## Band gap and mean nearest-neighbour distance across crystals that contain oxygen

Logged here are 9 crystals that contain oxygen with their band gap and mean nearest-neighbour distance, computed at the rev-vdW-DF2 level using VASP. A caution: some of these crystals exist only on paper, and calculations like these cannot show whether they can be made.

| crystal | structure | band gap (eV) | mean nearest-neighbour distance (Å) |
|---|---|---|---|
| TiPbTeO2 | Pmm2 | 0.000 | 2.2442 |
| Ge2BiSbO5 | P3m1 | 0.000 | 2.1467 |
| TiPbCO | P3m1 | 0.000 | 2.0542 |
| ScNbO4 | P-4m2 | 1.736 | 2.0265 |
| ZnSnO2 | Aem2 | 1.708 | 1.9949 |
| Ni3PtO8 | P-3m1 | 0.568 | 1.9034 |
| Si3GeO8 | C2/m | 3.598 | 1.7883 |
| TiN2O6F2 | P-3m1 | 1.241 | 1.4159 |
| ZnCdH4O4 | P2/m | 1.876 | 1.2251 |

Mean band gap: 0.414 eV for the 3 crystals that contain titanium, 1.581 eV for all the others. There is a general tendency in the table for a larger band gap to go with a smaller mean nearest-neighbour distance, although it does not hold for every pair. Compare ScNbO4 and Ni3PtO8. Although ScNbO4 has the larger band gap (1.736 eV, with 0.568 eV for Ni3PtO8), its mean nearest-neighbour distance is larger, at 2.0265 Å against 1.9034 Å.